# Longitudinal speed of sound, transverse speed of sound, refractive index and volume per atom of crystals of space group Pm-3m

The table lists longitudinal speed of sound, transverse speed of sound, refractive index and volume per atom for 17 crystals of space group Pm-3m. All values were calculated with PBEsol in VASP 6.6.1.

| crystal | longitudinal speed of sound (km/s) | transverse speed of sound (km/s) | long-wavelength refractive index | volume per atom (Å³) |
|---|---|---|---|---|
| Sr4TeS3 | 4.6 | 2.71 | 2.29 | 29.298 |
| Cs4ClF3 | 2.8 | 1.47 | 1.55 | 31.262 |
| Ba4SO3 | 4.4 | 2.49 | 2.16 | 24.014 |
| Li4I3Cl | 3.4 | 2.02 | 2.00 | 23.741 |
| K4IF3 | 3.6 | 2.05 | 1.48 | 28.118 |
| Cs3NaI4 | 2.1 | 1.13 | 1.72 | 51.850 |
| Ba4S3O | 4.3 | 2.45 | 2.23 | 29.496 |
| K8TeSe3 | 3.4 | 1.84 | 1.85 | 38.640 |
| CsK3F4 | 4.0 | 2.16 | 1.46 | 21.217 |
| Rb3NaF4 | 3.8 | 2.11 | 1.45 | 20.401 |
| Cs3KF4 | 3.2 | 1.67 | 1.52 | 24.956 |
| Li8Te3S | 4.3 | 2.61 | 2.21 | 20.375 |
| K4ICl3 | 3.4 | 1.89 | 1.58 | 34.337 |
| Cs3RbF4 | 3.0 | 1.59 | 1.53 | 25.489 |
| Li4H3I | 5.0 | 3.03 | 2.05 | 15.508 |
| Ca4Se3O | 5.4 | 3.23 | 2.37 | 22.967 |
| CsK3Cl4 | 3.5 | 1.89 | 1.55 | 33.947 |

The transverse speed of sound and the volume per atom mostly move in opposite directions. Where the transverse speed of sound is higher, the volume per atom is usually smaller. Sr4TeS3 and Li4I3Cl are an example of an exception. Although the transverse speed of sound of Sr4TeS3 is higher, at 2.71 km/s against 2.02 km/s, its volume per atom is larger, at 29.298 Å³ against 23.741 Å³.